### Computed band gaps for a set of crystals of space group R3

For 11 crystals of space group R3 we collect here the band gaps, obtained from calculations with HSE06@PBE in GPAW. These calculations start from structures previously relaxed with PBEsol. The mean atomic mass column needs no calculation, since it is fixed by the formula of each crystal.

| crystal | band gap (eV) | mean atomic mass (u) |
|---|---|---|
| Li2TaNbSe6 | 1.14 | 76 |
| CsHgAs3O6 | 2.75 | 59 |
| BaSrLaRuO6 | 2.22 | 56 |
| Ga5InP6 | 2.02 | 54 |
| HfZn2SnO6 | 4.56 | 52 |
| KLiTa2O6 | 4.76 | 50 |
| Li2BiAsO6 | 3.16 | 39 |
| MgHgSi2O6 | 3.78 | 38 |
| YAl2InO6 | 5.12 | 35 |
| MgZnSiGeO6 | 5.56 | 29 |
| Si5SnC6 | 3.26 | 28 |

The band gap is largest for MgZnSiGeO6 (5.56 eV) and smallest for Li2TaNbSe6 (1.14 eV). On the whole, the mean atomic mass is lower in crystals whose band gap is larger, although not in every case. The tendency breaks down for KLiTa2O6 and Si5SnC6: KLiTa2O6 has the larger band gap of the two (4.76 eV against 3.26 eV), yet its mean atomic mass (50 u) is higher than that of Si5SnC6 (28 u). Averaged over the 8 crystals that contain oxygen, the band gap is 3.99 eV, compared with 2.14 eV for the remaining ones.